## A look at films with (11-20) faces through their band gap and mean nearest-neighbour distance

The table below lists the band gap and mean nearest-neighbour distance of 13 films with (11-20) faces, all calculated with r2SCAN in the unnamed code.

```
crystal	crystal structure	film	band gap (eV)	mean nearest-neighbour distance (Å)
ThHg2(11-20)	P6_3/mmc	4.8 Å	0.0	3.2147
ThLuAl6(11-20)	P-6m2	9.4 Å	0.0	2.7965
MgCdTe2(11-20)	P3m1	6.9 Å	2.6	2.7586
NiBi(11-20)	NiAs type	8.2 Å	0.0	2.5987
InP(11-20)	wurtzite	10.4 Å	1.7	2.5300
NiTe(11-20)	NiAs type	7.9 Å	0.0	2.5179
MnZn4Se5(11-20)	R3m	8.2 Å	1.7	2.4114
Al2Ga3SbP4(11-20)	R3m	3.9 Å	2.1	2.3177
Sc2SeC(11-20)	R3m	11.4 Å	1.3	2.2441
MoN(11-20)	P6_3/mmc	5.6 Å	0.0	2.0736
MoGeO2(11-20)	R-3m	4.2 Å	0.0	2.0512
Si2GeC(11-20)	P3m1	6.8 Å	0.3	1.9832
ZrZnN2(11-20)	P3m1	4.9 Å	2.0	1.9347
```

No crystal here exceeds ThHg2(11-20) in mean nearest-neighbour distance, which reaches 3.2147 Å, and none falls below ZrZnN2(11-20), at 1.9347 Å. In this table, the band gap and the mean nearest-neighbour distance show no clear relation to each other.